# Calculated band gap and density: crystals of space group C2 that contain selenium

The table below collects the band gap and density for 12 crystals of space group C2 that contain selenium, computed with r2SCAN in VASP 6.6.1.

| crystal | band gap (eV) | density (g/cm³) |
|---|---|---|
| ZnAl4CdSe8 | 2.73 | 4.3 |
| Sn2SeS3 | 2.14 | 3.8 |
| Ge2Se3S | 2.08 | 4.2 |
| HfSnSe2S2 | 1.44 | 4.6 |
| ZnIn4CdSe8 | 1.43 | 5.3 |
| Cd2SeS | 1.24 | 5.1 |
| TiHg4GeSe8 | 1.01 | 6.7 |
| Zn3Cd6HgTe8Se2 | 0.93 | 5.9 |
| ZnCd6Hg3Te8Se2 | 0.51 | 6.3 |
| Cd2HgTeSeS | 0.41 | 6.2 |
| Zn2Cu4GeSnSe8 | 0.15 | 5.6 |
| CdHg5Te2Se2S2 | 0.00 | 7.3 |

On the whole, band gap and density pull in opposite directions, in the sense that crystals whose band gap is larger mostly have a lower density. One exception is TiHg4GeSe8 against Zn2Cu4GeSnSe8: TiHg4GeSe8 has the larger band gap (1.01 eV against 0.15 eV), yet its density is higher, 6.7 g/cm³ against 5.6 g/cm³.

Of all the crystals here, CdHg5Te2Se2S2 gives the highest density, 7.3 g/cm³, and Sn2SeS3 the lowest density, 3.8 g/cm³. If we take just the 5 crystals that contain mercury, their density averages 6.5 g/cm³, against 4.7 g/cm³ for the other crystals. So keep in mind that some of these crystals exist only on paper. Calculations of this kind cannot say whether all of them can be made.